## Crystals that contain zinc: maximum atomic spin moment and Young's modulus

The maximum atomic spin moment and Young's modulus in this table come from LDA calculations in the unnamed plane-wave code and cover 6 crystals that contain zinc.

```
crystal              max. spin moment of an atom (μB)  Young's modulus (GPa)
ZnFe2Co4Si (P4/nmm)                               2.6                 264.96
Mn6ZnGeC2 (P4/mmm)                                1.4                 335.17
MnZn3S4 (Pm-3m)                                   3.7                 133.78
ZnFe2Co4Si (P4/mmm)                               2.7                 269.81
Mn3ZnS4 (Pm-3m)                                   3.4                 128.45
MnZnS2 (P4/mmm)                                   3.5                 131.33
```

The highest Young's modulus in the table belongs to Mn6ZnGeC2 (335.17 GPa), the lowest to Mn3ZnS4 (128.45 GPa). I see a general tendency for a higher Young's modulus to go with a smaller maximum atomic spin moment.

One case against the trend: for MnZn3S4 the Young's modulus is 133.78 GPa and the maximum atomic spin moment is 3.7 μB, for Mn3ZnS4 the Young's modulus is 128.45 GPa and the maximum atomic spin moment is 3.4 μB. The higher Young's modulus here comes with the larger maximum atomic spin moment. Of the entries, 3 contain sulfur. Their mean Young's modulus is 131.19 GPa, while the other crystals come to 289.98 GPa.